This section reports calculated maximum zone-centre phonon frequency without LO shift, minimum optical phonon frequency and shear modulus for 16 crystals of three elements. All values were obtained with PET-OMat-S+D3(BJ) as implemented in UPET 0.3.1.

```
crystal   structure  max. phonon at Γ, no LO shift (cm⁻¹)  min. optical phonon at Γ (cm⁻¹)  shear modulus (GPa)
SiGeO4         Cmmm                                 861.9                           146.85                  148
Sc7InN8        P2/m                                 651.6                           117.32                  145
Sc4InN5        Immm                                 628.5                           124.53                  138
YIn5N6        P-3m1                                 563.9                            60.44                   92
MgSiN2          R3m                                1040.1                           201.60                   87
WMoO4         P-6m2                                 716.1                            22.25                   62
MoTeSe         Pnma                                 322.2                            22.85                   32
Zn2TeSe       I-42d                                 214.5                            54.53                   24
Al2SeS       P6_3mc                                 474.2                            24.48                   19
BiSbTe3          Cm                                 154.6                            41.10                   17
K5Sr2As3     I4/mmm                                 156.4                            39.31                   12
Mg2AsBr         R3m                                 340.1                            42.58                   10
Mg2AsI          R3m                                 350.4                            41.41                    9
ZrZnI6           R3                                 190.8                            26.54                    8
BiSbI6           R3                                 151.7                            35.01                    7
ZnHgI4        P-4m2                                 196.1                            18.73                    7
```

There is a general tendency for the maximum zone-centre phonon frequency without LO shift to be higher in crystals with a higher shear modulus. Not every pair follows the trend, however. Sc7InN8 has a higher shear modulus than MgSiN2, with 145 GPa compared with 87 GPa, but its maximum zone-centre phonon frequency without LO shift of 651.6 cm⁻¹ is lower than the 1040.1 cm⁻¹ of MgSiN2. Among the crystals in the table, 3 contain indium. Their mean shear modulus is 125 GPa, while that of the rest is 34 GPa.